**Values of elastic constant C33, minimum optical phonon frequency, Debye temperature and density for a set of crystals that contain tantalum**

Below are the elastic constant C33, minimum optical phonon frequency, Debye temperature and density of 8 crystals that contain tantalum, all calculated with LDA in the unnamed plane-wave code.

| crystal | C33 (GPa) | min. optical phonon at Γ (cm⁻¹) | elastic Debye temperature (K) | density (g/cm³) |
|---|---|---|---|---|
| Ta2VN3 (R32) | 910.12 | 234.1 | 688 | 12.9 |
| Ta2NbN3 (R32) | 875.87 | 224.5 | 664 | 13.2 |
| Na2TaNbO6 (P4/mmm) | 483.97 | -145.3 | 648 | 5.8 |
| Ta2WN3 (R32) | 840.69 | 178.4 | 579 | 15.9 |
| Cs2TaNbO6 (P4/mmm) | 399.34 | -308.6 | 564 | 7.9 |
| KNaTaNbO6 (R3) | 254.83 | 52.1 | 503 | 5.9 |
| NaTaNbCuO6 (R3) | 262.02 | 80.5 | 444 | 6.9 |
| TaCu (WC type) | 328.74 | 116.2 | 268 | 14.0 |

Crystals with a higher elastic constant C33 mostly have a higher Debye temperature as well, though not in every case. TaCu doesn't follow this. Its elastic constant C33 is higher than that of KNaTaNbO6 (328.74 GPa against 254.83 GPa), yet its Debye temperature, 268 K, is lower than the 503 K of KNaTaNbO6. Taking the 3 crystals that contain nitrogen, the mean elastic constant C33 is 875.56 GPa, against 345.78 GPa for the rest. The highest elastic constant C33 belongs to Ta2VN3 (910.12 GPa), while KNaTaNbO6 has the lowest (254.83 GPa). LDA usually gives volumes slightly smaller than measured, and so densities slightly too high. You will see some negative values among the phonon frequencies. Those are imaginary frequencies, and they mean the structure isn't stable in this form.